### Longitudinal speed of sound, Fermi velocity and transverse speed of sound of crystals that contain cobalt

For this exercise we computed the longitudinal speed of sound, Fermi velocity and transverse speed of sound of 12 crystals that contain cobalt with PBEsol, using VASP, and collected the results in the following table.

| crystal | longitudinal speed of sound (km/s) | mean Fermi velocity (×10⁵ m/s) | transverse speed of sound (km/s) |
|---|---|---|---|
| Co2IN (P-4m2) | 4.15 | 1.95 | 1.323 |
| CoCu2Ag (P-6m2) | 4.88 | 4.30 | 2.356 |
| CoCu3 (Cu3Au type) | 5.21 | 2.28 | 2.480 |
| CoNiPd2 (Pmm2) | 5.42 | 2.91 | 2.733 |
| CoNiCu2 (Pmmm) | 5.57 | 2.43 | 2.763 |
| CoNiPt (I4mm) | 5.28 | 3.21 | 2.833 |
| TaAlCoIr (P4mm) | 5.31 | 4.47 | 2.858 |
| CoNiPd (P3m1) | 5.76 | 3.04 | 3.042 |
| Fe2CoGe (F-43m) | 6.15 | 3.78 | 3.100 |
| Ti3Co (P4/mmm) | 6.14 | 2.28 | 3.112 |
| NbCo2Ir (P4/mmm) | 6.16 | 3.21 | 3.482 |
| CoNiB2 (Amm2) | 8.08 | 3.38 | 4.312 |

If you plot the transverse speed of sound against the longitudinal speed of sound, most points follow a rising trend, so a higher longitudinal speed of sound usually means a higher transverse speed of sound. Not every pair follows the trend. Compare CoNiPd2 and CoNiPt: the longitudinal speed of sound is 5.42 km/s for CoNiPd2 and 5.28 km/s for CoNiPt, while the transverse speed of sound is 2.733 km/s and 2.833 km/s, so here the transverse speed of sound is lower for the crystal whose longitudinal speed of sound is higher.